Below are the net spin moment per atom and Fermi velocity of 9 crystals that contain arsenic. These were computed, not measured. We used LDA as run in CP2K.

```
crystal             net moment per atom (μB)  mean Fermi velocity (×10⁵ m/s)
VAsCl (P3m1)                             0.2                             1.3
Mn2AsN (P-6m2)                           0.6                             2.5
FeAs (NiAs type)                         0.5                             3.2
Mn2AsP (P-6m2)                           1.1                             3.3
MnAs (NiAs type)                         1.3                             3.5
Mn2SbAs (P-6m2)                          1.4                             3.6
Mn2BiAs (P-6m2)                          1.5                             3.9
MnAs (zinc blende)                       1.8                             4.5
MnAs (rock salt)                         1.8                             6.7
```

Fermi velocity and net spin moment per atom tended to rise together. A higher Fermi velocity usually came with a larger net spin moment per atom. Compare FeAs with Mn2AsN. The Fermi velocity of FeAs was 3.2 ×10⁵ m/s, that of Mn2AsN was 2.5 ×10⁵ m/s. The net spin moment per atom came to 0.5 μB and 0.6 μB. So the net spin moment per atom of FeAs was smaller, against the tendency. The highest Fermi velocity belonged to MnAs (rock salt). It came to 6.7 ×10⁵ m/s. The lowest belonged to VAsCl, at 1.3 ×10⁵ m/s.